Table of formation energy, density and volume per atom for crystals of space group Pmm2

For 8 crystals of space group Pmm2, I calculated the formation energy, density and volume per atom with PBE in CP2K, and the results are in the table below. Unlike the other columns, the mean atomic mass is simply worked out from the formula.

```
crystal	formation energy (eV/atom)	density (g/cm³)	mean atomic mass (u)	volume per atom (Å³)
Ti6TaNbSi8	-0.46	5.4	49	15.055
GaIn3AsP3	-0.29	4.7	73	25.893
GeSb2Te2Se2	-0.07	5.5	104	31.597
Al2In2Bi3P	-0.05	5.9	118	32.895
NbWC2	-0.19	11.3	75	11.056
Na2HgGeO4	-1.06	6.3	48	12.660
ZrHfNb2N4	-1.49	9.4	64	11.243
Zr4Hf3Sn	-0.10	9.2	127	23.023
```

In terms of volume per atom, the range runs from 11.056 Å³ for NbWC2 up to 32.895 Å³ for Al2In2Bi3P. Crystals with a larger volume per atom mostly have a higher formation energy as well, though not in every case. Ti6TaNbSi8 and NbWC2 go the other way. The volume per atom is 15.055 Å³ for Ti6TaNbSi8 and 11.056 Å³ for NbWC2, so larger for Ti6TaNbSi8, but the formation energy of Ti6TaNbSi8 is lower, -0.46 eV/atom against -0.19 eV/atom. A mean volume per atom of 12.451 Å³ holds for the 3 crystals that contain niobium, compared with 25.214 Å³ for the others. For NbWC2 and ZrHfNb2N4, a similar volume per atom (11.056 Å³, 11.243 Å³) goes with a clearly different formation energy (-0.19 eV/atom, -1.49 eV/atom).